Maximum zone-centre phonon frequency without LO shift, band gap, lattice parameter a and density of crystals with the rock-salt structure

The table lists the maximum zone-centre phonon frequency without LO shift, band gap, lattice parameter a and density of 7 crystals with the rock-salt structure, calculated with PBE+D3 in CP2K.

```
crystal  max. phonon at Γ, no LO shift (cm⁻¹)  band gap (eV)   a (Å)  density (g/cm³)
InTe                                       78            0.0  6.2545             6.58
AsTe                                      141            0.0  5.9199             6.48
AgBr                                       74            0.6  5.7738             6.48
LaSe                                      183            0.0  6.0697             6.47
LaS                                       262            0.0  5.8475             5.68
AgCl                                       98            0.8  5.5445             5.58
LaP                                       177            0.0  6.0172             5.18
```

As a tendency, the lattice parameter a and the band gap move in opposite directions. The lattice parameter a ranges from 5.5445 Å for AgCl to 6.2545 Å for InTe.